## Table of work function, mean nearest-neighbour distance, maximum atomic spin moment and surface energy for films that contain cobalt

The table below lists the work function, mean nearest-neighbour distance, maximum atomic spin moment and surface energy of 8 films that contain cobalt, calculated with r2SCAN in the unnamed code.

```
crystal,crystal structure,film,work function (eV),mean nearest-neighbour distance (Å),max. spin moment of an atom (μB),surface energy (J/m²)
La2CoCuO6(11-20),R-3,5.5 Å,5.36,1.94,2.04,0.890
FeCo(110),CsCl type,8.0 Å,4.92,2.41,3.13,2.683
Fe6Co5Ni(010),Cmmm,5.9 Å,4.90,2.42,3.15,2.623
Co3Ni2Pt(001),I4_1/amd,15.8 Å,4.59,2.48,2.19,2.564
Co3Rh(311),Cu3Au type,6.5 Å,4.56,2.41,2.17,2.478
Al4GaCo5(110),P4/mmm,4.0 Å,4.56,2.46,1.57,2.127
FeCo8Ni3(10-10),P-31m,3.7 Å,4.34,2.32,2.93,2.568
Sr2CoCu2S2O2(100),I4/mmm,5.7 Å,3.78,2.22,2.50,0.850
```

In general, the higher the surface energy, the larger the maximum atomic spin moment, although the trend is not strict. An exception: Co3Rh(311) has a higher surface energy than Sr2CoCu2S2O2(100) (2.478 J/m² and 0.850 J/m²), but the maximum atomic spin moment of Co3Rh(311), 2.17 μB, is smaller than that of Sr2CoCu2S2O2(100), 2.50 μB. The mean maximum atomic spin moment is 3.07 μB over the 3 crystals that contain iron and 2.09 μB over the rest.